### Band gaps of crystals of space group P-4m2

Listed below are 10 crystals of space group P-4m2. Their band gaps were calculated in FLEUR MaX-R8.1 with LDA (VWN). Crystal structures relaxed with PBEsol before these calculations. The mean atomic mass is not calculated but taken from the formula.

```
crystal	mean atomic mass (u)	band gap (eV)
Zn2SeS	60	1.44
HfSn3O8	55	1.31
GaInSb2	107	0.00
GaInP2	62	0.79
AlInAs2	73	0.51
In2SbAs	107	0.00
MnCo2Ni4Pd	64	0.00
GaInN2	53	0.34
Mn2Au3Rh3	126	0.00
GaInAs2	84	0.00
```

Going down the group in GaInN2 0.34 eV, GaInP2 0.79 eV, GaInAs2 0.00 eV, GaInSb2 0.00 eV, band gap changes without a steady direction. Where mean atomic mass is higher, band gap is mostly smaller. Zn2SeS and GaInN2 go against this. Zn2SeS has the higher mean atomic mass (60 u against 53 u) but a larger band gap (1.44 eV against 0.34 eV).